### Calculated surface energy and mean nearest-neighbour distance of films with (001) faces

We calculated the surface energy and mean nearest-neighbour distance of 15 films with (001) faces with PET-OMat-S in UPET. The results are collected in the table.

```
crystal       crystal structure    film  surface energy (J/m²)  mean nearest-neighbour distance (Å)
Hf2TiC3(001)               Immm   9.6 Å                   3.11                               2.1626
Ru(001)                     fcc  15.2 Å                   2.93                               2.6038
HfSi(001)                  Pnma   7.8 Å                   2.21                               2.5623
FeNi2(001)                 P2/m  12.1 Å                   2.20                               2.4705
Ni2Pt(001)                 Immm  15.5 Å                   2.03                               2.5370
FeCoP(001)                 Pnma  12.9 Å                   1.97                               2.2010
SiO2(001)              P4_12_12   5.3 Å                   1.92                               1.5781
Ga3Fe(001)             P4_2/mnm   9.7 Å                   1.51                               2.4186
LaMnSi2(001)               Cmcm   8.1 Å                   1.28                               2.5464
AlN(001)              rock salt   4.0 Å                   1.27                               2.0362
ThPd(001)                  Pnma   8.7 Å                   1.27                               2.8785
Al3Ru2(001)              I4/mmm  14.3 Å                   1.16                               2.5447
ZrAs2(001)                 Pnma   9.0 Å                   1.14                               2.6573
Y(001)                      fcc  19.9 Å                   0.77                               3.5327
YVO4(001)                I4_1/a   8.3 Å                   0.62                               1.8418
```

- Among these crystals, the surface energy is highest for Hf2TiC3(001), at 3.11 J/m², and lowest for YVO4(001), at 0.62 J/m².
- For these crystals, the mean nearest-neighbour distance and the surface energy appear unrelated.
- A similar mean nearest-neighbour distance does not imply a similar surface energy: Hf2TiC3(001) and FeCoP(001) have 2.1626 Å and 2.2010 Å in the first, but 3.11 J/m² and 1.97 J/m² in the second.